Density, mean nearest-neighbour distance and formation energy for a set of crystals of space group Pm-3m that contain silicon

For 7 crystals of space group Pm-3m that contain silicon, the density, mean nearest-neighbour distance and formation energy below were computed with PBE using VASP 6.6.1.

| crystal | density (g/cm³) | mean nearest-neighbour distance (Å) | formation energy (eV/atom) |
|---|---|---|---|
| Ti3NiSi8 | 3.55 | 2.35 | −0.118 |
| Ti3CoSi8 | 3.56 | 2.34 | −0.129 |
| CoNi3Si8 | 4.83 | 2.33 | −0.409 |
| Si4Ge3Sn | 4.84 | 2.68 | 0.405 |
| Co3NiSi8 | 4.93 | 2.32 | −0.462 |
| Nb4Si3C | 6.21 | 2.50 | −0.046 |
| Ta4SiC3 | 12.90 | 2.33 | −0.124 |

The formation energy mostly rises with the mean nearest-neighbour distance: a larger mean nearest-neighbour distance tends to come with a higher formation energy. Ti3CoSi8 goes against this: its mean nearest-neighbour distance is larger than that of Ta4SiC3 (2.34 Å against 2.33 Å), yet its formation energy is lower (−0.129 eV/atom against −0.124 eV/atom). Si4Ge3Sn has the largest mean nearest-neighbour distance in the table, 2.68 Å, and Co3NiSi8 the smallest, 2.32 Å.